### Table of lattice parameter a and Debye temperature for crystals of space group Fm-3m

The table lists the lattice parameter a and Debye temperature of 8 crystals of space group Fm-3m. All values were calculated with GFN1-xTB in tblite.

```
crystal   a (Å)  elastic Debye temperature (K)
Rh7Sn    7.6433                            398
Ir7Sb    7.6801                            337
TiRh7    7.6830                            416
Rh7W     7.7275                            382
TiIr7    7.8220                            351
Ir7W     7.8754                            331
AlPd7    7.8998                            193
Pt7Sn    8.1057                            113
```

The Debye temperature ranges from 113 K for Pt7Sn to 416 K for TiRh7. There is a trend. A larger lattice parameter a tends to go with a lower Debye temperature. Rh7W has a larger lattice parameter a than Ir7Sb (7.7275 Å against 7.6801 Å). Yet its Debye temperature is higher: 382 K against 337 K. The mean Debye temperature is 399 K for the 3 crystals that contain rhodium. For the others it is 265 K.